### Computed densities of states near the Fermi level for crystals that contain rhodium

The table lists the densities of states near the Fermi level of 7 crystals that contain rhodium, calculated with HSE06 in the unnamed plane-wave code. The calculations were performed on structures relaxed beforehand with r2SCAN. The mean atomic mass listed in the table is obtained from the formula and does not depend on the calculations.

| crystal | DOS within 0.2 eV of the Fermi level (states/eV per atom) | mean atomic mass (u) |
|---|---|---|
| Pt5Rh (P4/mmm) | 1.316 | 180 |
| Rh2W (Cmcm) | 0.569 | 130 |
| VRh8 (I4/mmm) | 0.730 | 97 |
| MnRhSb (half-Heusler) | 0.488 | 93 |
| Hf2Al3Rh (R-3m) | 0.526 | 90 |
| VRh3 (P6_3/mmc) | 0.477 | 90 |
| Co5RhMo2 (Amm2) | 0.518 | 74 |

With 1.316 states/eV per atom, Pt5Rh has the highest density of states near the Fermi level of all entries, whereas the density of states near the Fermi level of VRh3, 0.477 states/eV per atom, is the lowest. Mean atomic mass and density of states near the Fermi level are positively correlated in this set: crystals whose mean atomic mass is higher mostly have a higher density of states near the Fermi level. One exception concerns MnRhSb and Hf2Al3Rh. The mean atomic mass is higher for MnRhSb (93 u) than for Hf2Al3Rh (90 u), whereas the density of states near the Fermi level is lower for MnRhSb (0.488 states/eV per atom) than for Hf2Al3Rh (0.526 states/eV per atom).